### Computed density and volume per atom of crystals that contain sodium

The table contains 12 crystals that contain sodium together with their density and volume per atom, which were calculated with MACE-MPA-0 in MACE 0.3.16. The mean atomic mass in the table was not a result of the calculations but followed directly from the formula of each crystal.

| crystal | structure | density (g/cm³) | mean atomic mass (u) | volume per atom (Å³) |
|---|---|---|---|---|
| Na3Au3Sb2 | R-3m | 7.3 | 112.9 | 25.863 |
| Na2CdSn | P6_3/mmc | 4.2 | 69.3 | 27.572 |
| NaIn | R-3m | 4.1 | 68.9 | 28.142 |
| NaYSe2 | R-3m | 4.3 | 67.5 | 26.278 |
| CsNa3 | P4/mmm | 1.6 | 50.5 | 53.083 |
| NaZnHBr2 | Pmmm | 4.1 | 49.8 | 20.339 |
| NaLaTi2S6 | Amm2 | 3.4 | 45.0 | 21.738 |
| NaLaNi2O4 | Amm2 | 5.0 | 42.9 | 14.135 |
| Na3WN3 | Cc | 4.4 | 42.1 | 15.890 |
| NaSr2LaTi4O12 | P-42m | 5.0 | 36.0 | 12.038 |
| Na4WMoO8 | F-43m | 4.2 | 35.7 | 14.147 |
| NaNbO3 | R-3 | 4.0 | 32.8 | 13.525 |

Crystals with a larger volume per atom tended to have a higher mean atomic mass as well. The trend was broken by CsNa3 and Na3Au3Sb2: although the volume per atom of CsNa3 (53.083 Å³) was larger than that of Na3Au3Sb2 (25.863 Å³), its mean atomic mass (50.5 u) was lower than that of Na3Au3Sb2 (112.9 u). CsNa3 came out with the largest volume per atom, 53.083 Å³, and NaSr2LaTi4O12 with the smallest volume per atom, 12.038 Å³. Na3Au3Sb2 (25.863 Å³) and NaYSe2 (26.278 Å³) were nearly matched in volume per atom, but not in mean atomic mass, where Na3Au3Sb2 had 112.9 u and NaYSe2 had 67.5 u. For the 4 crystals that contain oxygen, the mean volume per atom came to 13.461 Å³, compared with 27.363 Å³ for all the others.